This table holds calculated electron affinity and band gap for 8 films with (11-20) faces. The calculations used BLYP and were run in SIESTA 5.4.2. The crystal structures used here had been relaxed beforehand with PBE.

```json
[
  {"crystal": "Na3I2Cl(11-20)", "crystal structure": "P-3m1", "film": "4.4 Å", "electron affinity (eV)": 1.65, "band gap (eV)": 3.90},
  {"crystal": "YScInN3(11-20)", "crystal structure": "P3m1", "film": "10.1 Å", "electron affinity (eV)": 2.21, "band gap (eV)": 1.00},
  {"crystal": "CaZrPN(11-20)", "crystal structure": "R3m", "film": "7.1 Å", "electron affinity (eV)": 2.30, "band gap (eV)": 0.83},
  {"crystal": "Y2Ni2BiSb(11-20)", "crystal structure": "R3m", "film": "9.1 Å", "electron affinity (eV)": 2.80, "band gap (eV)": 0.16},
  {"crystal": "Si3Ge(11-20)", "crystal structure": "R3m", "film": "7.8 Å, H-capped", "electron affinity (eV)": 3.08, "band gap (eV)": 1.40},
  {"crystal": "Ga2InSb2As(11-20)", "crystal structure": "P3m1", "film": "4.4 Å", "electron affinity (eV)": 3.39, "band gap (eV)": 1.21},
  {"crystal": "MgAlGaO4(11-20)", "crystal structure": "R3m", "film": "6.3 Å", "electron affinity (eV)": 3.39, "band gap (eV)": 2.50},
  {"crystal": "Li2NbBiO6(11-20)", "crystal structure": "R-3", "film": "10.5 Å", "electron affinity (eV)": 6.14, "band gap (eV)": 0.77}
]
```

The band gap is largest for Na3I2Cl(11-20) (3.90 eV) and smallest for Y2Ni2BiSb(11-20) (0.16 eV). In this table, the electron affinity and the band gap show no clear relation.